The table below lists the formation energy, elastic constant C33 and transverse speed of sound of 11 crystals of space group P4/nmm, calculated with PET-MAD-S 1.6 in UPET.

| crystal | formation energy (eV/atom) | C33 (GPa) | transverse speed of sound (km/s) |
|---|---|---|---|
| CaMgBiF | -1.9450 | 64.5 | 2.1 |
| MoSiAs | -0.3020 | 309.5 | 3.8 |
| WSiAs | -0.0753 | 341.8 | 2.8 |
| ScInN2 | -1.0651 | 308.8 | 4.3 |
| BaZnPdSb2 | -0.7752 | 83.4 | 1.9 |
| NbWC | -0.4282 | 512.7 | 3.3 |
| NaMgSb | -0.6654 | 62.3 | 2.6 |
| BaCdBiF | -1.9625 | 35.9 | 1.5 |
| SrZnNF | -1.7932 | 155.7 | 2.3 |
| BaCuTe2 | -1.1034 | 63.3 | 1.4 |
| ThCu2Si2 | -0.5375 | 171.2 | 2.3 |

On the whole, formation energy increases along with elastic constant C33: where the elastic constant C33 is higher, the formation energy is usually higher too. A counterexample is given by SrZnNF and NaMgSb. Although SrZnNF has the higher elastic constant C33 (155.7 GPa against 62.3 GPa), a lower formation energy is obtained for it (-1.7932 eV/atom against -0.6654 eV/atom).